Table of maximum atomic spin moment, formation energy and volume per atom for crystals that contain mercury

Below you find the maximum atomic spin moment, formation energy and volume per atom for 15 crystals that contain mercury. The numbers are calculated values. We used PBEsol in Quantum ESPRESSO 7.5. A calculated crystal is not always a real one. Calculations of this kind do not show whether all of these can be made, and some exist only on paper.

```
crystal                    max. spin moment of an atom (μB)  formation energy (eV/atom)  volume per atom (Å³)
MnHgS2 (P3m1)                                           4.1                      -0.297                23.124
Al4FeHgSe8 (F-43m)                                      3.2                      -0.617                21.720
MnHgTe2 (P-3m1)                                         2.9                      -0.080                25.652
NiHgF3 (cubic perovskite)                               1.7                      -1.204                12.809
MnHgSeS (P3m1)                                          4.0                      -0.233                24.926
MnHgTe2 (Cm)                                            4.1                      -0.026                31.922
Rb2MnHgF6 (Fm-3m)                                       2.5                      -2.342                19.214
Mn2Ni4HgSi (R-3m)                                       3.2                      -0.164                12.163
Mn3Hg2O8 (C2/m)                                         2.4                      -1.325                11.561
Cu2HgSnO4 (I-42m)                                       0.1                      -0.655                13.716
Ba2MnHgO4 (P4/mmm)                                      2.3                      -2.055                17.833
CsRbMnHgF6 (P4/nmm)                                     2.4                      -2.370                19.502
CoHgO2 (R3m)                                            0.6                      -0.431                13.576
CsRbMnHgF6 (F-43m)                                      2.5                      -2.366                19.763
CoHgPb2O4 (P4/mmm)                                      1.3                      -0.810                16.167
```

Crystals with a larger maximum atomic spin moment tend to have a larger volume per atom as well. Take Mn2Ni4HgSi and Ba2MnHgO4. The maximum atomic spin moment of Mn2Ni4HgSi is larger, 3.2 μB against 2.3 μB. But its volume per atom is smaller, 12.163 Å³ against 17.833 Å³. The 5 crystals that contain oxygen have a mean maximum atomic spin moment of 1.3 μB. For the others the mean is 3.1 μB.